Here are 10 crystals of space group P4/nmm that contain germanium. Their lattice parameter a and density were calculated with r2SCAN+rVV10 in VASP 6.6.1. Only the mean atomic mass is not a calculated value. It follows from the formula.

```
crystal  a (Å)  mean atomic mass (u)  density (g/cm³)
TaPtGe   3.904                149.55            14.72
TaPdGe   3.859                120.00            11.93
HfGeSe   3.695                110.03             9.80
HfTiGe   3.870                 99.66             9.12
ZrTiGe   3.859                 70.57             6.38
TiVGe    3.566                 57.15             6.36
GeSnO2   3.682                 55.83             6.03
CdGeO2   3.905                 54.26             6.31
GeO      3.554                 44.31             5.41
MgGeO2   3.838                 32.23             3.58
```

Where the density is higher, the mean atomic mass is mostly higher as well. An exception: CdGeO2 has a higher density than GeSnO2 (6.31 g/cm³, 6.03 g/cm³), and still its mean atomic mass is lower (54.26 u, 55.83 u). More room per atom explains it: 15.38 Å³ for GeSnO2 against 14.28 Å³ for CdGeO2. As density is mean atomic mass divided by volume per atom, this outweighs the heavier atoms of GeSnO2. Averaged over the 4 crystals that contain oxygen, the density is 5.33 g/cm³, against 9.72 g/cm³ for the rest.